### Results for point defects in crystals that contain selenium: maximum shift of a host atom and outward shift of the neighbours

The table gives maximum shift of a host atom and outward shift of the neighbours of 9 point defects in crystals that contain selenium. These are calculated values, obtained with PET-OMat-S in UPET.

| crystal | crystal structure | defect | max. shift of a host atom (Å) | mean outward shift of neighbours (Å) |
|---|---|---|---|---|
| InCuSe2 | P3m1 | Cu-on-In antisite, cell of 36 atoms | 0.227 | -0.2 |
| AlCuSe2 | I-42d | Al vacancy, cell of 31 atoms | 0.182 | -0.1 |
| Cd3Hg3Se5S | P3m1 | S-on-Hg antisite (site 2 of 3), cell of 36 atoms | 0.174 | -0.1 |
| Tl3AsSe2S | Cm | Se vacancy, cell of 27 atoms | 0.533 | 0.0 |
| Ga2SeS | – | Se-on-S antisite, sheet, cell of 36 atoms | 0.043 | 0.0 |
| PdSe2 | Pa-3 | Pd-on-Se antisite, cell of 24 atoms | 0.225 | 0.0 |
| SnPb4TeSe4 | Cm | Pb-on-Se antisite (site 2 of 4), cell of 30 atoms | 0.081 | 0.1 |
| SnPb6Se6S | R3m | Pb vacancy (site 4 of 6), cell of 41 atoms | 0.138 | 0.1 |
| BiSbTe2Se | – | Te-on-Sb antisite, sheet, cell of 20 atoms | 0.400 | 0.1 |

The maximum shift of a host atom of the Se vacancy in Tl3AsSe2S is the largest in the set (0.533 Å). The maximum shift of a host atom of the Se-on-S antisite in Ga2SeS is the smallest (0.043 Å). In this table the maximum shift of a host atom and the outward shift of the neighbours show no clear relation. With 0.227 Å and 0.225 Å, the Cu-on-In antisite in InCuSe2 and the Pd-on-Se antisite in PdSe2 match in maximum shift of a host atom. In outward shift of the neighbours they differ, at -0.2 Å and 0.0 Å.